# Calculated Debye temperature, bulk modulus, refractive index and effective hole mass of crystals that contain aluminium

Listed here are 7 crystals that contain aluminium together with their Debye temperature, bulk modulus, refractive index and effective hole mass, which were computed with PBEsol using VASP.

```
crystal            elastic Debye temperature (K)  bulk modulus (GPa)  long-wavelength refractive index  hole mass (mₑ)
ScAlGa2N4 (Pm)                               596               176.2                               2.4             1.4
YAlO3 (Imma)                                 674               200.4                               2.1             1.0
ScAl2GaO6 (P-3m1)                            747               209.9                               2.0             0.9
Al5InP6 (P3m1)                               459                82.9                               3.0             0.4
Al3InP4 (P-43m)                              438                81.6                               3.0             0.4
GaAlP2 (P3m1)                                466                85.8                               3.1             0.3
AlAs (wurtzite)                              375                72.3                               3.1             0.3
```

For the 3 crystals that contain phosphorus, the mean effective hole mass comes to 0.4 mₑ, and for the others to 0.9 mₑ. In general, a larger effective hole mass goes along with a lower refractive index in this set. ScAlGa2N4 and ScAl2GaO6 go against this: ScAlGa2N4 has the larger effective hole mass of the two (1.4 mₑ against 0.9 mₑ), yet its refractive index is higher (2.4 against 2.0).